Calculations with PET-OMAD-S in UPET gave the defect formation energy and outward shift of the neighbours shown here. The set covers 9 point defects in crystals that contain germanium.

```
crystal     crystal structure                                                                                              defect  defect formation energy (eV)  mean outward shift of neighbours (Å)
SiGe5                    Imm2                  Ge vacancy (next to 4 Ge), +1% biaxial strain in the (001) plane, cell of 29 atoms                          2.51                                -0.403
SiGe3                  P2_1/m                                                          Ge vacancy (site 3 of 3), cell of 31 atoms                          2.20                                -0.453
Si3Ge2SnC2               P3m1                                                          Ge vacancy (site 1 of 2), cell of 31 atoms                          1.63                                -0.374
Pt4SiGe3                   Pm                                                          Pt vacancy (site 1 of 4), cell of 31 atoms                          1.35                                -0.080
PdPt7Si7Ge                 Pm                                                          Si vacancy (site 4 of 7), cell of 31 atoms                          1.35                                 0.005
Si3GeSnC3                P3m1                                                                 Sn-on-Ge antisite, cell of 32 atoms                          0.65                                 0.485
In2GeTe4                    –                                                          Ge-on-In antisite, sheet, cell of 28 atoms                          0.55                                -0.040
SiGe2                    F222  Si-on-Ge antisite (next to 2 Ge and 2 Si), −1% biaxial strain in the (110) plane, cell of 30 atoms                          0.01                                -0.038
GeS                       R3m                                                                        Ge vacancy, cell of 31 atoms                         -0.35                                 0.045
```

In most cases, where the defect formation energy is higher, the outward shift of the neighbours is smaller. The trend fails for the Si vacancy in PdPt7Si7Ge against the Ge-on-In antisite in In2GeTe4. Defect formation energy: 1.35 eV and 0.55 eV. Outward shift of the neighbours: 0.005 Å and -0.040 Å. The outward shift of the neighbours of the Si vacancy in PdPt7Si7Ge is larger despite the higher defect formation energy. One more exception concerns the Sn-on-Ge antisite in Si3GeSnC3 and the Si-on-Ge antisite in SiGe2. The defect formation energy is 0.65 eV for the Sn-on-Ge antisite in Si3GeSnC3 and 0.01 eV for the Si-on-Ge antisite in SiGe2, so it is higher for the Sn-on-Ge antisite in Si3GeSnC3. The outward shift of the neighbours is 0.485 Å for the Sn-on-Ge antisite in Si3GeSnC3 and -0.038 Å for the Si-on-Ge antisite in SiGe2. So the Sn-on-Ge antisite in Si3GeSnC3 has the larger outward shift of the neighbours here as well. The outward shift of the neighbours spans from -0.453 Å for the Ge vacancy in SiGe3 to 0.485 Å for the Sn-on-Ge antisite in Si3GeSnC3.